Maximum atomic spin moment and maximum gap near the Fermi level of point defects in crystals that contain oxygen

The workflow computed maximum atomic spin moment and maximum gap near the Fermi level for 6 point defects in crystals that contain oxygen. It used r2SCAN+D4 as the method and VASP as the program. The results are collected in the following table. The calculations start from structures that had already been relaxed with PBE.

```
crystal  crystal structure                                                              defect  max. spin moment of an atom (μB)  max. gap near the Fermi level (eV)
Li2CuO2               Immm                                 Li-on-Cu antisite, cell of 25 atoms                             0.538                                1.07
Mg3ZnO4             P4/mmm  P-doped, +1.6% biaxial strain in the (001) plane, cell of 32 atoms                             0.200                                1.51
Si2N2O              Cmc2_1                                         N vacancy, cell of 29 atoms                             0.184                                1.73
SiO2              P4_2/mnm  P-doped, −3.6% biaxial strain in the (001) plane, cell of 24 atoms                             0.421                                1.54
AlGaO3                  Cm                          Ga vacancy (6-fold site), cell of 29 atoms                             0.535                                3.48
ZnBeO2                P3m1                                        Zn vacancy, cell of 35 atoms                             0.348                                2.77
```

The maximum gap near the Fermi level ranges from 1.07 eV for the Li-on-Cu antisite in Li2CuO2 to 3.48 eV for the Ga vacancy in AlGaO3. The maximum atomic spin moment does not follow the maximum gap near the Fermi level in any clear way here.